Calculated change in volume per atom and distance to the site's neighbours of point defects in crystals that contain arsenic

The table lists the change in volume per atom and distance to the site's neighbours of 16 point defects in crystals that contain arsenic. All values were calculated with PET-OMAD-S in UPET.

| crystal | crystal structure | defect | change in volume (%) | mean distance to neighbours (Å) |
|---|---|---|---|---|
| Al6As | R-3m | 2.08% Ge | -0.10 | 2.613 |
| TiAlPdAs | Pmn2_1 | 12.5% Zn | 0.28 | 2.837 |
| GaB5As6 | Pmm2 | Pb-doped, cell of 24 atoms | 7.94 | 2.578 |
| AlAs | zinc blende | Sb-doped, cell of 54 atoms | 0.92 | 2.595 |
| NaBeAs | P6_3/mmc | 12.5% Cd | -1.39 | 3.074 |
| ZrAs | P6_3/mmc | 25% P | -2.57 | 2.570 |
| AlIn6As2P5 | R3m | 5.56% Si | -1.44 | 2.330 |
| Zr2As3P | Pm | 25% Hf | -0.43 | 2.788 |
| B6As | R-3m | Si-doped, cell of 28 atoms | 3.80 | 2.024 |
| Ga3SbAsP | P3m1 | 8.33% Sn | 2.24 | 2.668 |
| Al2In2SbAs2P | Pm | 25% Si | -0.14 | 2.533 |
| In6SbAsP4 | C222 | Cd-doped, cell of 24 atoms | -0.35 | 2.610 |
| GaAs | Pa-3 | 6.25% Te | 1.97 | 2.722 |
| GaInAsP | C222 | 12.5% Ge, −2.4% biaxial strain in the (110) plane | 0.48 | 2.543 |
| Al7As5P2 | R3m | Sn-doped, cell of 42 atoms | 0.97 | 2.561 |
| BeSnAs2 | I-42d | 10% In | -0.11 | 2.615 |

No systematic trend links the distance to the site's neighbours to the change in volume per atom in this set.